# Density and maximum zone-centre phonon frequency without LO shift of crystals of space group I-42m that contain oxygen, calculated values

Below are 6 crystals of space group I-42m that contain oxygen with their density and maximum zone-centre phonon frequency without LO shift. The values were calculated with MACE-MPA-0, using MACE.

| crystal | density (g/cm³) | max. phonon at Γ, no LO shift (cm⁻¹) |
|---|---|---|
| NaLaHf2O6 | 7.573 | 780.6 |
| SrSn2PbO6 | 7.542 | 670.8 |
| VAu3O4 | 9.082 | 760.2 |
| BaSn2PbO6 | 7.877 | 650.0 |
| CaSn2PbO6 | 7.171 | 689.0 |
| RbScTi2O6 | 4.630 | 748.7 |

NaLaHf2O6 has the highest maximum zone-centre phonon frequency without LO shift in the table (780.6 cm⁻¹). The lowest maximum zone-centre phonon frequency without LO shift belongs to BaSn2PbO6 (650.0 cm⁻¹). The maximum zone-centre phonon frequency without LO shift does not follow the density in any clear way in this set. The mean maximum zone-centre phonon frequency without LO shift is 669.9 cm⁻¹ for the 3 crystals that contain lead and 763.2 cm⁻¹ for the remainder.